Selected crystals that contain magnesium: calculated density, mean nearest-neighbour distance and effective electron mass

Listed below are 7 crystals that contain magnesium with their density, mean nearest-neighbour distance and effective electron mass. All values were computed with MS2 using VASP.

| crystal | structure | density (g/cm³) | mean nearest-neighbour distance (Å) | electron mass (mₑ) |
|---|---|---|---|---|
| Mg2SiO4 | spinel | 3.583 | 1.7778 | 0.384 |
| Mg2GeO4 | spinel | 4.346 | 1.8791 | 0.319 |
| Mg5CdO6 | C2/m | 4.586 | 2.1039 | 0.327 |
| SrMg2N2 | P-3m1 | 3.818 | 2.2738 | 0.208 |
| Mg4HfTiS8 | P222_1 | 3.327 | 2.4435 | 1.199 |
| MgHgSe2 | P6_3mc | 5.747 | 2.6013 | 0.067 |
| MgHgTeSe | Pmm2 | 5.841 | 2.6657 | 0.095 |

Mg4HfTiS8 has the largest effective electron mass in the table, 1.199 mₑ. The smallest is that of MgHgSe2, 0.067 mₑ. The table shows a broad inverse relation between effective electron mass and density: a larger effective electron mass usually accompanies a lower density. An exception is Mg5CdO6: its effective electron mass is larger than that of SrMg2N2 (0.327 mₑ against 0.208 mₑ), yet its density is higher (4.586 g/cm³ against 3.818 g/cm³).